**Calculated values of density and minimum optical phonon frequency for crystals that contain hafnium**

We calculated the density and minimum optical phonon frequency of 9 crystals that contain hafnium with MACE-MPA-0, using MACE 0.3.16, and collect the results in the table below.

```
crystal     structure  density (g/cm³)  min. optical phonon at Γ (cm⁻¹)
Zr2HfVO8         Pmm2            6.691                           -202.7
ZrHf4N5          Immm           12.348                             80.1
Ba2HfSi2O8       P4bm            5.164                             29.7
ZrHf3N4          Cmmm           12.014                             82.2
HfCrC            Pnma           10.287                             49.0
HfIrRu2O8        Pmmm            8.407                             62.8
HfTi2TaSi4       Pmm2            7.543                             44.5
Hf2SiGeO8        P3m1            3.344                           -190.3
MgHfO3           C2/m            6.493                             68.5
```

Values of the minimum optical phonon frequency span the interval between -202.7 cm⁻¹, found for Zr2HfVO8, and 82.2 cm⁻¹, found for ZrHf3N4. For the majority of entries, a crystal whose minimum optical phonon frequency is higher than that of another also has a higher density. For Ba2HfSi2O8 and Zr2HfVO8 the trend is reversed: Ba2HfSi2O8 has the higher minimum optical phonon frequency of the two (29.7 cm⁻¹ against -202.7 cm⁻¹), while its density is lower (5.164 g/cm³ against 6.691 g/cm³). Averaged over the 5 crystals that contain oxygen, the minimum optical phonon frequency is -46.4 cm⁻¹, against 64.0 cm⁻¹ for the others.

In the table of phonon frequencies, negative entries denote imaginary frequencies, which indicate that the structure is not stable in this form.